# Table of effective electron mass and minimum direct gap for crystals that contain sulfur

This table holds calculated values, not measured ones: the effective electron mass and minimum direct gap of 9 crystals that contain sulfur, obtained with LDA in GPAW. The column for mean atomic mass needs no calculation. It follows from the formula of each crystal.

```
crystal,structure,mean atomic mass (u),electron mass (mₑ),minimum direct gap (eV)
Zn4TeSe2S,Pmm2,72.39,0.10,1.0
Zn8SeS7,P3m1,51.65,0.16,1.6
ZnCu2SiS4,I-42m,43.60,0.21,1.3
Sn4Se3S5,R3m,72.67,0.31,0.4
SiSn3S8,R-3m,53.39,0.41,0.8
BeS,wurtzite,20.54,0.41,5.0
LiNbS2,P6_3/mmc,40.99,0.50,1.6
YCuS2O8,Amm2,28.71,0.55,2.4
K2PtS2,Immm,67.48,0.62,1.8
```

- I find the largest minimum direct gap for BeS, 5.0 eV, and the smallest for Sn4Se3S5, 0.4 eV.
- On the whole, the mean atomic mass is lower where the minimum direct gap is larger, though not in every case.
- K2PtS2 and ZnCu2SiS4 go against this: with 1.8 eV against 1.3 eV, K2PtS2 has the larger minimum direct gap, while its mean atomic mass (67.48 u) is higher than that of ZnCu2SiS4 (43.60 u).